Using the unnamed code with r2SCAN+D3(BJ)-ATM, the distance to the site's neighbours and change in volume per atom were calculated for 7 point defects in crystals that contain selenium, and the table below presents them side by side.

\begin{tabular}{lrrrr}
\hline
crystal & crystal structure & defect & mean distance to neighbours (Å) & change in volume (\%) \\
\hline
Mo3Se4 & R-3 & 3.12\% Te & 2.74 & 0.354 \\
WMoSeS3 & P3m1 & 11.1\% Bi & 2.65 & 2.144 \\
Li2CdGeSe4 & I-42m & In-doped, cell of 40 atoms & 2.64 & 0.881 \\
SnSeS & P-3m1 & 25\% Ta, −0.8\% biaxial strain in the (0001) plane & 2.59 & -1.416 \\
KMo3Se3 & P6\_3/m & P-doped, cell of 28 atoms & 2.53 & -0.341 \\
MoSe2 & P6\_3/mmc & V-doped, cell of 24 atoms & 2.48 & -0.785 \\
Ga2TeSe & R3m & 14.3\% As, −0.5\% biaxial strain in the (0001) plane & 2.45 & -2.264 \\
\hline
\end{tabular}

The table suggests that the distance to the site's neighbours follows the change in volume per atom in the same direction, so that a larger change in volume per atom generally goes along with a larger distance to the site's neighbours. A counterexample is provided by WMoSeS3 with 11.1% Bi, whose change in volume per atom of 2.144 % is larger than the 0.354 % of Mo3Se4 with 3.12% Te, while its distance to the site's neighbours (2.65 Å) is nevertheless smaller than the 2.74 Å of Mo3Se4 with 3.12% Te.

WMoSeS3 with 11.1% Bi stands out with a change in volume per atom of 2.144 %, the largest in the table, while the change in volume per atom of Ga2TeSe with 14.3% As, at -2.264 %, is the smallest. A mean change in volume per atom of 0.343 % is found for the 4 crystals that contain molybdenum, against -0.933 % for all the rest.